**Volume per atom and band gap for a set of crystals that contain silicon**

Below are volume per atom and band gap of 10 crystals that contain silicon, calculated with PBEsol+D3 using SIESTA 5.4.2. Only the mean atomic mass is not calculated. It is fixed by the formula.

| crystal | volume per atom (Å³) | band gap (eV) | mean atomic mass (u) |
|---|---|---|---|
| CaSi2O5 (C2/c) | 9.951 | 5.027 | 22 |
| Si3N4 (I-43d) | 9.613 | 3.865 | 20 |
| Ca3SiO (Imma) | 19.934 | 0.000 | 33 |
| SiO2 (P6_3/mmc) | 17.337 | 6.102 | 20 |
| Si2PbC3 (P3m1) | 12.800 | 0.217 | 50 |
| SrSiO3 (cubic perovskite) | 9.733 | 2.845 | 33 |
| Si4GeC5 (R3m) | 10.733 | 1.613 | 25 |
| Si4SnC5 (I-4m2) | 11.407 | 1.010 | 29 |
| SrGaSiH (P3m1) | 17.872 | 0.179 | 47 |
| Si3N4 (P6_3/m) | 10.464 | 4.015 | 20 |

Of all entries, SiO2 has the largest band gap (6.102 eV) and Ca3SiO the smallest (0.000 eV). On the whole, band gap runs against mean atomic mass: where the mean atomic mass is higher, the band gap tends to be smaller. CaSi2O5 and Si3N4 (I-43d) go against this: CaSi2O5 has the higher mean atomic mass of the two (22 u against 20 u), yet its band gap is larger, 5.027 eV against 3.865 eV. Split by whether they contain carbon, the crystals differ in mean band gap: 0.947 eV for those 3, 3.148 eV for the others.